Values of distance to the site's neighbours, substitution energy and change in volume per atom for point defects in crystals that contain tellurium

Each of the 15 point defects in crystals that contain tellurium below is given with its distance to the site's neighbours, substitution energy and change in volume per atom. These were calculated with PBEsol in Quantum ESPRESSO 7.5.

| crystal | crystal structure | defect | mean distance to neighbours (Å) | substitution energy (eV) | change in volume (%) |
|---|---|---|---|---|---|
| Zn3Cd3TeS5 | P3m1 | Ga-doped, cell of 36 atoms | 2.43 | 1.2 | 1.4 |
| Cd2TeSe | P3m1 | As-doped, cell of 36 atoms | 2.58 | 1.7 | −0.4 |
| Hg3Te2Se | I-4m2 | S-doped, cell of 30 atoms | 2.59 | 0.1 | −0.8 |
| Hg2TeSe | P3m1 | Au-doped, cell of 36 atoms | 2.61 | 0.8 | −1.2 |
| Cu2HgSiTe4 | I-42m | Al-doped, cell of 32 atoms | 2.62 | −0.9 | 0.7 |
| PdTeSe | P3m1 | I-doped, cell of 27 atoms | 2.68 | 0.4 | 2.6 |
| HgTe | zinc blende | Se-doped, cell of 32 atoms | 2.69 | −0.1 | −1.1 |
| LiIn2AgTe4 | I-4 | Cd-doped, cell of 32 atoms | 2.83 | 1.7 | 1.8 |
| RhTe2 | Pa-3 | I-doped, cell of 24 atoms | 2.83 | 0.4 | 0.6 |
| PbTe | rock salt | Pd-doped, cell of 32 atoms | 2.88 | 1.6 | −2.7 |
| ZrTe | NiAs type | Hf-doped, cell of 36 atoms | 2.89 | 0.5 | −0.2 |
| SbAsTe2S | R3m | Se-doped, cell of 35 atoms | 2.93 | −0.1 | 0.8 |
| Mg2ZnCdTe4 | P3m1 | Sb-doped, cell of 32 atoms | 3.02 | 2.2 | 1.6 |
| Pb2TeS | R-3m | Cl-doped, cell of 28 atoms | 3.15 | −0.6 | 0.9 |
| LaAlTe3 | I-4m2 | Sr-doped, cell of 25 atoms | 3.19 | 0.7 | 0.7 |

In this table, the distance to the site's neighbours does not clearly track the change in volume per atom.